**Computed band gap and formation energy for crystals of four elements**

The following table holds 7 crystals of four elements together with their band gap and formation energy, all calculated by me with r2SCAN+D3(BJ) in GPAW 26.7.0.

| crystal | band gap (eV) | formation energy (eV/atom) |
|---|---|---|
| Al6Ga2Te3Se5 (Pm) | 1.285 | -0.6220 |
| ZrHfTi2S8 (P2/m) | 0.536 | -1.7177 |
| Hf2TeSeS2 (Pm) | 0.236 | -1.5764 |
| NbGaSe2S2 (Pm) | 0.221 | -0.8037 |
| VWMo2Te8 (Pm) | 0.000 | -0.2773 |
| In2B2PN3 (P3m1) | 0.000 | 0.2871 |
| ReSnSeS3 (P3m1) | 0.000 | -0.2686 |

The formation energy and the band gap tend to move in opposite directions: where the formation energy is higher, the band gap is mostly smaller. The tendency does not hold for Al6Ga2Te3Se5 and Hf2TeSeS2: although the formation energy of Al6Ga2Te3Se5 (-0.6220 eV/atom) is higher than that of Hf2TeSeS2 (-1.5764 eV/atom), the band gap of Al6Ga2Te3Se5 (1.285 eV) is larger than that of Hf2TeSeS2 (0.236 eV).